What follows is a table of density, transverse speed of sound and Young's modulus for 7 crystals that contain aluminium, all of it calculated with PBEsol in VASP 6.6.1.

| crystal | density (g/cm³) | transverse speed of sound (km/s) | Young's modulus (GPa) |
|---|---|---|---|
| Sc4AlN5 (I4/m) | 4.30 | 6.1 | 392 |
| Ti2AlCuO6 (R3) | 4.82 | 4.1 | 217 |
| AlGaTlP3 (P3m1) | 4.88 | 2.8 | 100 |
| AlIn3As3P (Amm2) | 4.99 | 2.5 | 79 |
| Al3RhRu2 (P-3m1) | 8.13 | 3.9 | 309 |
| HfAlCu (half-Heusler) | 8.57 | 2.8 | 168 |
| Al4NiPt2Ru (Pmmm) | 10.24 | 2.5 | 178 |

- Of all the crystals in the table, Al4NiPt2Ru has the highest density, 10.24 g/cm³. The lowest density, 4.30 g/cm³, belongs to Sc4AlN5.
- I see a general tendency for the density to be lower when the transverse speed of sound is higher. It is a tendency, not a law.
- The tendency does not hold for HfAlCu compared with AlIn3As3P. Although the transverse speed of sound of HfAlCu is higher (2.8 km/s against 2.5 km/s), its density, 8.57 g/cm³, is higher than the 4.99 g/cm³ of AlIn3As3P.